This table gathers Young's modulus, formation energy, band gap and Poisson's ratio for 6 crystals that contain mercury. All of them came from r2SCAN+D3(BJ) calculations run in the unnamed code.

\begin{tabular}{lrrrr}
\hline
crystal & Young's modulus (GPa) & formation energy (eV/atom) & band gap (eV) & Poisson's ratio \\
\hline
HgH4C3I2N (P-1) & 11.4 & -0.23 & 2.50 & 0.30 \\
Zn3Hg3Te2Se3S (P31m) & 51.8 & -0.46 & 0.41 & 0.34 \\
Zn3Hg3TeSe3S2 (P31m) & 53.9 & -0.50 & 0.43 & 0.35 \\
Zn2Hg2TeSe2S (R3m) & 50.6 & -0.44 & 0.15 & 0.35 \\
HgH4C3NF2 (P-1) & 23.8 & -0.52 & 2.77 & 0.36 \\
CdHg3O4 (Pm) & 42.3 & -0.60 & 0.73 & 0.39 \\
\hline
\end{tabular}

Where the Poisson's ratio was higher, the formation energy was usually lower. Not every pair followed this tendency. Zn2Hg2TeSe2S had the higher Poisson's ratio (0.35 against 0.34 for Zn3Hg3Te2Se3S), yet its formation energy was higher: -0.44 eV/atom against -0.46 eV/atom. Among these crystals, CdHg3O4 had the highest Poisson's ratio, at 0.39, and HgH4C3I2N the lowest, at 0.30.